The rows hold 18 crystals of three elements. Their band gaps are calculated values, obtained with PBEsol in GPAW 26.7.0. The structures were relaxed beforehand with HSE06. The mean atomic masses need no calculation. The formulas fix them.

| crystal | structure | band gap (eV) | mean atomic mass (u) |
|---|---|---|---|
| SrB2C2 | I4/mcm | 0.31 | 27 |
| ZrTiO4 | Pmmm | 1.84 | 34 |
| Al3InP4 | Amm2 | 1.31 | 40 |
| CoAs2O6 | P-31m | 0.29 | 34 |
| BiFeO3 | R3c | 0.85 | 63 |
| SrTa2O6 | P-31m | 4.30 | 61 |
| Ba2MgAs2 | Cmc2_1 | 0.77 | 90 |
| B2SbAs | P-4m2 | 0.49 | 55 |
| Ba2SrS3 | Immm | 2.07 | 76 |
| Sr2MgSb2 | Cmc2_1 | 0.84 | 89 |
| Co2As2O7 | C2/m | 0.00 | 35 |
| Bi2SeO2 | I4/mmm | 0.38 | 106 |
| YInS2 | R3m | 0.84 | 67 |
| B2AsP | P-4m2 | 0.86 | 32 |
| Al3BP4 | Amm2 | 0.89 | 27 |
| VCuO3 | R-3 | 0.79 | 32 |
| ZrGe2O6 | P-31m | 3.32 | 37 |
| ZrSiO4 | F-43m | 5.07 | 31 |

The band gap does not follow the mean atomic mass in any clear way. At the top for band gap stands ZrSiO4, with 5.07 eV. At the bottom stands Co2As2O7, with 0.00 eV.